Comparison of crystals that contain silicon by mean nearest-neighbour distance and formation energy

For 6 crystals that contain silicon, the table gives the mean nearest-neighbour distance and formation energy. These are calculated values, obtained with r2SCAN in VASP.

```
crystal       structure  mean nearest-neighbour distance (Å)  formation energy (eV/atom)
Zn3SiGe2C3S3       P31m                                 2.05                      -0.136
Mg6SiTe2C         Fm-3m                                 2.45                      -0.344
BaSi2         CdI2 type                                 2.73                      -0.421
Ti2MoSiC2         P-6m2                                 2.21                      -0.732
MgSiN2            I-42d                                 1.83                      -1.386
Ca6SiSnO2        P4/mmm                                 2.58                      -1.726
```

The mean nearest-neighbour distance does not appear to depend in any clear way on the formation energy for these crystals. Of all entries, Zn3SiGe2C3S3 has the highest formation energy (-0.136 eV/atom) and Ca6SiSnO2 has the lowest formation energy (-1.726 eV/atom). If you separate out the 3 crystals that contain carbon, their mean formation energy comes to -0.404 eV/atom. The remaining crystals have a mean of -1.178 eV/atom.